**Lithium interstitials: maximum shift of a host atom and defect formation energy**

Calculations with MACE-MPA-0+D3(BJ) in MACE gave the maximum shift of a host atom and defect formation energy of 17 lithium interstitials shown in the table.

```
crystal    crystal structure                                                                       defect  max. shift of a host atom (Å)  defect formation energy (eV)
Cs2SiAs2                Ibam                                            Li interstitial, cell of 31 atoms                           0.46                         0.403
Si4SnC5                 P3m1                                            Li interstitial, cell of 31 atoms                           0.07                         1.066
LiH                     R-3m   Li interstitial, −2.4% biaxial strain in the (111) plane, cell of 55 atoms                           0.40                         2.840
AlGaInAs3               Imm2                                            Li interstitial, cell of 31 atoms                           0.08                        -0.528
Sc3InN4                 R-3m                                            Li interstitial, cell of 33 atoms                           0.28                         2.301
ZrHfO4                    Pc                                            Li interstitial, cell of 25 atoms                           0.19                        -0.095
MoSe2               P6_3/mmc                                            Li interstitial, cell of 25 atoms                           1.04                        -1.333
TaSbO5                  Amm2                                            Li interstitial, cell of 29 atoms                           0.15                        -2.733
GeO2                P4_2/mnm                                            Li interstitial, cell of 25 atoms                           0.17                        -0.791
MgBr2              CdI2 type  Li interstitial, −0.5% biaxial strain in the (0001) plane, cell of 28 atoms                           0.15                        -0.761
KNaBr2F8                I422                                            Li interstitial, cell of 25 atoms                           1.10                        -3.103
Zn3CdO4                 P3m1                                            Li interstitial, cell of 33 atoms                           0.14                        -1.135
MgZnO2                  R-3m                                            Li interstitial, cell of 29 atoms                           0.34                         1.480
Sc3In2N5                C2/m                                            Li interstitial, cell of 31 atoms                           0.27                         1.880
LuYTa2O8                  P2                                            Li interstitial, cell of 25 atoms                           0.21                         0.014
Mg2ZnO3                 Immm                                            Li interstitial, cell of 31 atoms                           0.43                         1.917
SnO2                P4_2/mnm                                            Li interstitial, cell of 25 atoms                           0.12                        -1.202
```

Defect formation energy: maximum 2.840 eV for the Li interstitial in LiH, minimum -3.103 eV for the Li interstitial in KNaBr2F8. No clear dependence of maximum shift of a host atom on defect formation energy is apparent in these data. The defect energies assume neutral defects and exchange of atoms with the pure elements.